## Results for point defects in crystals that contain silicon: maximum gap near the Fermi level and distance to the site's neighbours

The table below lists maximum gap near the Fermi level and distance to the site's neighbours for 10 point defects in crystals that contain silicon, all calculated with PBEsol in GPAW.

```
crystal   crystal structure                      defect  max. gap near the Fermi level (eV)  mean distance to neighbours (Å)
SiGe                     Cm  As-doped, cell of 32 atoms                               0.308                           2.4556
Si3GeO8                P2/m                     12.5% P                               0.413                           2.4043
Si3Ge                  Pmma                       25% P                               0.374                           2.3278
Si3Ge7                  R3m   B-doped, cell of 30 atoms                               0.312                           2.1354
SiC                  P6_3mc  In-doped, cell of 48 atoms                               1.424                           2.1170
Si2Ge                  C2/m   B-doped, cell of 24 atoms                               0.276                           2.0944
SiC3                   P3m1  In-doped, cell of 36 atoms                               0.639                           2.0323
Zr3Si3N8                 R3   O-doped, cell of 28 atoms                               2.402                           1.9931
SiO2               P4_32_12  Sn-doped, cell of 24 atoms                               4.067                           1.9268
Si3N4                 I-43d                     6.25% C                               2.381                           1.8253
```

In most cases a larger distance to the site's neighbours goes along with a smaller maximum gap near the Fermi level. Compare Si3GeO8 with 12.5% P with B-doped Si2Ge: Si3GeO8 with 12.5% P has the larger distance to the site's neighbours, 2.4043 Å against 2.0944 Å, and still its maximum gap near the Fermi level is larger, 0.413 eV against 0.276 eV. For distance to the site's neighbours, the range runs from 1.8253 Å for Si3N4 with 6.25% C up to 2.4556 Å for As-doped SiGe. The 5 crystals that contain germanium have a mean distance to the site's neighbours of 2.2835 Å, against 1.9789 Å for the rest.